Results for crystals of space group P3m1 that contain sulfur: formation energies

We calculated formation energies for 9 crystals of space group P3m1 that contain sulfur. The runs used PBEsol in GPAW. Results are in the table. Note on the mass column: it is taken from the formula and was not calculated.

| crystal | mean atomic mass (u) | formation energy (eV/atom) |
|---|---|---|
| LiScSeS | 40.7 | -1.519 |
| Zn7HgTe2S6 | 69.1 | -0.585 |
| Cd8Se3S5 | 81.0 | -0.606 |
| MgPb2SeS2 | 97.0 | -0.785 |
| ZnPb2SeS2 | 103.8 | -0.482 |
| CdPb2SeS2 | 111.7 | -0.527 |
| Zn4Hg4Te5S3 | 112.4 | -0.299 |
| HgPb2SeS2 | 126.3 | -0.391 |
| Hg6TeSe4S | 139.9 | -0.205 |

Hg6TeSe4S has the highest formation energy in the table, at -0.205 eV/atom. LiScSeS has the lowest, at -1.519 eV/atom. Crystals with a higher mean atomic mass mostly have a higher formation energy as well. MgPb2SeS2 and Zn7HgTe2S6 go against this. MgPb2SeS2 has the higher mean atomic mass (97.0 u against 69.1 u), yet its formation energy is lower: -0.785 eV/atom against -0.585 eV/atom. Grouped by whether they contain mercury: mean formation energy is -0.370 eV/atom for the 4 that do and -0.784 eV/atom for those that do not. ZnPb2SeS2 -0.482 eV/atom, CdPb2SeS2 -0.527 eV/atom, HgPb2SeS2 -0.391 eV/atom: one element steps down its group, but the formation energy is not monotonic.